## Computed density, minimum optical phonon frequency and volume per atom, crystals of space group Amm2

For 14 crystals of space group Amm2 I calculated the density, minimum optical phonon frequency and volume per atom with MACE-MPA-0, using MACE 0.3.16. The results are in the table.

| crystal | density (g/cm³) | min. optical phonon at Γ (cm⁻¹) | volume per atom (Å³) |
|---|---|---|---|
| CrMoTeO9 | 4.2 | -432.02 | 13.8 |
| Zr2HfVO8 | 6.6 | -204.79 | 11.3 |
| BaZr3Pb2O9 | 7.0 | -35.67 | 15.3 |
| Ba2NbBiO6 | 6.5 | 20.28 | 17.3 |
| LaNbPb2O6 | 6.6 | 34.08 | 18.7 |
| NaLaTi2O6 | 4.9 | 44.33 | 12.0 |
| Ga3AlAs4 | 4.7 | 60.09 | 23.6 |
| ZrHf2NbO8 | 8.2 | 64.76 | 11.3 |
| BaSrTa2O6 | 8.2 | 65.57 | 13.9 |
| NiPdGe | 9.4 | 76.57 | 13.9 |
| WGeO5 | 6.1 | 80.88 | 13.1 |
| Li2NbVO6 | 3.0 | 83.59 | 14.0 |
| Nb2Mo2Si5Ge3 | 6.9 | 99.81 | 14.7 |
| Zr2VRu3Si3 | 7.5 | 112.03 | 15.3 |

The density ranges from 3.0 g/cm³ for Li2NbVO6 to 9.4 g/cm³ for NiPdGe. The minimum optical phonon frequency and the density do not appear to be related in any clear way here.

I list imaginary phonon frequencies as negative numbers here. Wherever one appears, the structure is not stable as it stands. Whether every crystal here can actually be made is not something these calculations show. Some are only known on paper.